The table lists the net spin moment per atom, formation energy and mean nearest-neighbour distance of 12 crystals that contain cobalt, as calculated with PBEsol in VASP. Unlike the other columns, the mean atomic mass follows from the formula alone.

| crystal | net moment per atom (μB) | mean atomic mass (u) | formation energy (eV/atom) | mean nearest-neighbour distance (Å) |
|---|---|---|---|---|
| CoCu2 (I4/mmm) | 0.52 | 62.0 | 0.1278 | 2.45 |
| Fe3Co3Ni4Pd2 (Cm) | 1.35 | 66.0 | 0.0486 | 2.48 |
| MnCo2Ni2Pt3 (P4mm) | 0.82 | 109.4 | −0.0307 | 2.53 |
| MnFeCo2Ni4 (C2/m) | 1.31 | 57.9 | −0.0314 | 2.46 |
| Co3Pt2 (C2/m) | 1.19 | 113.4 | −0.0516 | 2.53 |
| Fe2CoPt (Pmm2) | 1.82 | 91.4 | −0.0746 | 2.55 |
| MnFeCo3Pt3 (P4mm) | 1.40 | 109.1 | −0.0836 | 2.52 |
| Mn3GaCo3Ge (P4mm) | 1.18 | 60.5 | −0.0930 | 2.43 |
| Co2Pt3Ru2Si2Ge2 (P3m1) | 0.18 | 100.6 | −0.2369 | 2.43 |
| CaCo2As2 (I4/mmm) | 0.24 | 61.6 | −0.6543 | 2.46 |
| LaCo2P2 (I4/mmm) | 0.17 | 63.7 | −1.0844 | 2.37 |
| Sr2CoNiO6 (P4/mmm) | 0.36 | 38.9 | −1.7270 | 2.04 |

In general, the net spin moment per atom is larger where the mean nearest-neighbour distance is larger. An exception is seen for MnCo2Ni2Pt3 and MnFeCo2Ni4: MnCo2Ni2Pt3 has the larger mean nearest-neighbour distance of the two (2.53 Å against 2.46 Å), yet its net spin moment per atom is smaller (0.82 μB against 1.31 μB).